## Mean nearest-neighbour distance and work function across films with (11-20) faces

This brief covers 11 films with (11-20) faces. Their mean nearest-neighbour distance and work function, as listed in the table, were calculated with PBEsol in GPAW.

| crystal | crystal structure | film | mean nearest-neighbour distance (Å) | work function (eV) |
|---|---|---|---|---|
| SiC(11-20) | P3m1 | 9.3 Å | 1.7366 | 4.817 |
| Ta2MoB6(11-20) | – | 9 Å, Mo at the surface | 1.9725 | 5.343 |
| MoN(11-20) | WC type | 5.7 Å | 2.0724 | 4.411 |
| WMoC2(11-20) | P-6m2 | 8.7 Å | 2.1182 | 4.553 |
| Co2NiSi6(11-20) | P-3m1 | 3.8 Å | 2.2800 | 4.777 |
| NaCrS2(11-20) | P-3m1 | 3.5 Å | 2.3844 | 4.659 |
| ScSe(11-20) | NiAs type | 7.5 Å | 2.6366 | 3.311 |
| In3Pd2(11-20) | P-3m1 | 6.8 Å | 2.7158 | 4.432 |
| ZrHf(11-20) | WC type | 7.9 Å | 2.9973 | 3.188 |
| Bi(11-20) | – | 9 Å, Bi at the surface | 3.0252 | 4.024 |
| InBi(11-20) | – | 9 Å, In at the surface | 3.0652 | 4.059 |

The work function ranges from 3.188 eV for ZrHf(11-20) to 5.343 eV for Ta2MoB6(11-20). Mean nearest-neighbour distance and work function broadly run against each other in this set, with a larger mean nearest-neighbour distance usually matched by a smaller work function. The tendency does not hold for NaCrS2(11-20) and MoN(11-20). Although NaCrS2(11-20) has a larger mean nearest-neighbour distance (2.3844 Å, against 2.0724 Å for MoN(11-20)), its work function of 4.659 eV is larger than the 4.411 eV of MoN(11-20). The 3 crystals that contain molybdenum have a mean work function of 4.769 eV, compared with 4.158 eV for the rest.